Table of Debye temperature, elastic constant C12, formation energy and mean nearest-neighbour distance for crystals of three elements

Listed below are the Debye temperature, elastic constant C12, formation energy and mean nearest-neighbour distance of 12 crystals of three elements. All values were calculated with PET-OMAD-S in UPET.

| crystal | structure | elastic Debye temperature (K) | C12 (GPa) | formation energy (eV/atom) | mean nearest-neighbour distance (Å) |
|---|---|---|---|---|---|
| Sc5InN6 | P-3m1 | 746 | 102 | −1.7098 | 2.240 |
| MgZn2Se3 | I-4m2 | 253 | 28 | −0.8422 | 2.467 |
| Hf5Al2C3 | R-3m | 400 | 79 | −0.7944 | 2.393 |
| BaNaAs | P-6m2 | 183 | 37 | −0.7175 | 3.051 |
| Zn5Te2Se3 | R3m | 240 | 39 | −0.5395 | 2.475 |
| CaMgSi | P4/nmm | 475 | 10 | −0.4398 | 2.842 |
| ZrWC | P3m1 | 360 | 118 | −0.4147 | 2.180 |
| AlIn2P3 | P3m1 | 330 | 48 | −0.3030 | 2.451 |
| V2WC3 | P-62c | 719 | 147 | −0.2817 | 2.117 |
| MgSnAs2 | I-42d | 237 | 40 | −0.2688 | 2.616 |
| ZnSnP2 | I-42d | 330 | 54 | −0.1847 | 2.400 |
| In2PdSi2 | P-3m1 | 188 | 47 | 0.0178 | 2.573 |

V2WC3 has the highest elastic constant C12 in the table (147 GPa), and CaMgSi has the lowest elastic constant C12 (10 GPa). Where the mean nearest-neighbour distance is larger, the elastic constant C12 is mostly lower.

Against this tendency, MgSnAs2 has a larger mean nearest-neighbour distance than MgZn2Se3 (2.616 Å and 2.467 Å) and still a higher elastic constant C12 (40 GPa and 28 GPa). The mean elastic constant C12 is 115 GPa for the 3 crystals that contain carbon and 45 GPa for the others.